For this exercise I calculated the volume per atom and formation energy of 17 crystals of space group P2_1/c that contain oxygen with MACE-MPA-0, running MACE 0.3.16, and collected the results in the table below. I did not calculate the mean atomic mass. It comes directly from the chemical formula.

| crystal | mean atomic mass (u) | volume per atom (Å³) | formation energy (eV/atom) |
|---|---|---|---|
| La2ScAlO6 | 45 | 12.294 | -3.56 |
| La2ScGaO6 | 49 | 12.844 | -3.27 |
| La2ScInO6 | 53 | 13.962 | -3.19 |
| HfSiO4 | 45 | 10.053 | -3.13 |
| TiO2 | 27 | 9.970 | -3.13 |
| TiSiO4 | 23 | 9.248 | -2.93 |
| TiNbO4 | 34 | 11.557 | -2.88 |
| ScAl2GaO6 | 26 | 10.065 | -2.82 |
| Sr2TaBiO6 | 66 | 15.249 | -2.61 |
| TiGeO4 | 31 | 10.179 | -2.46 |
| TiSnO4 | 38 | 10.654 | -2.35 |
| SiGeO4 | 27 | 8.867 | -2.27 |
| Ca2Bi2O5 | 64 | 17.069 | -2.12 |
| Ba2Bi2O5 | 86 | 20.156 | -2.06 |
| RbPH2O4 | 23 | 14.199 | -2.01 |
| GeSe2O6 | 36 | 14.859 | -1.21 |
| Hg3Cl2O2 | 101 | 20.912 | -0.56 |

On the whole, volume per atom rises with mean atomic mass in this table, though not in every case. Compare HfSiO4 with RbPH2O4: with mean atomic mass values of 45 u and 23 u, the mean atomic mass of HfSiO4 is higher. Its volume per atom, however, is smaller, at 10.053 Å³ against 14.199 Å³.